Calculated mean nearest-neighbour distance and density of crystals that contain titanium

Here I report calculated mean nearest-neighbour distance and density for 12 crystals that contain titanium. All values come from MACE-MPA-0 calculations carried out in MACE 0.3.16.

| crystal | mean nearest-neighbour distance (Å) | density (g/cm³) |
|---|---|---|
| Ti2Ge3SnO9 (P4/mmm) | 2.10 | 5.20 |
| TiNbN2 (P321) | 2.05 | 6.39 |
| Ti2TaNbO8 (C2/m) | 2.01 | 6.00 |
| TiCrMoN3 (P3m1) | 2.08 | 7.00 |
| Sc2Ti2O7 (Fd-3m) | 2.00 | 4.12 |
| LiTi2SbO6 (R3) | 1.93 | 4.47 |
| ZrTi2NbO8 (C222) | 2.01 | 4.30 |
| TiAl3Co3W (R-3m) | 2.59 | 7.72 |
| TiCu4S4 (I-42m) | 2.32 | 4.52 |
| Ti2Ag (P6_3/mmc) | 2.73 | 6.38 |
| ZrTi3O8 (P3m1) | 1.83 | 1.90 |
| TiAlAg2 (P4/mmm) | 2.80 | 7.20 |

I observe a tendency for the density to increase along with the mean nearest-neighbour distance, with some exceptions. An exception: TiCu4S4 has a larger mean nearest-neighbour distance than TiNbN2 (2.32 Å against 2.05 Å), yet its density of 4.52 g/cm³ is lower than the 6.39 g/cm³ of TiNbN2. The 6 crystals that contain oxygen have a mean density of 4.33 g/cm³, against 6.54 g/cm³ for the rest.